### Mean nearest-neighbour distance and energy above the bulk of single layers

UPET 0.3.1 calculations at the PET-MAD-S 1.6+D3(BJ) level gave the mean nearest-neighbour distance and energy above the bulk of the 9 single layers listed here.

| crystal | mean nearest-neighbour distance (Å) | energy above the bulk (J/m²) |
|---|---|---|
| Ga3TeSe2 | 2.48 | 0.277 |
| Ga2In2TeSe3 | 2.53 | 0.280 |
| GaIn3Te4 | 2.73 | 0.285 |
| GaInSe2 | 2.56 | 0.293 |
| Be2PI | 2.19 | 0.307 |
| ZrHf3S8 | 2.54 | 0.336 |
| Sb6Te4Se4S | 2.88 | 0.346 |
| HfPtSe4 | 2.57 | 0.370 |
| ZrPtSe2S2 | 2.48 | 0.379 |

The largest mean nearest-neighbour distance belongs to Sb6Te4Se4S, the smallest to Be2PI. The energy above the bulk does not follow the mean nearest-neighbour distance in any clear way here. GaInSe2 (2.56 Å) and HfPtSe4 (2.57 Å) nearly match in mean nearest-neighbour distance. In energy above the bulk they differ clearly, 0.293 J/m² against 0.370 J/m².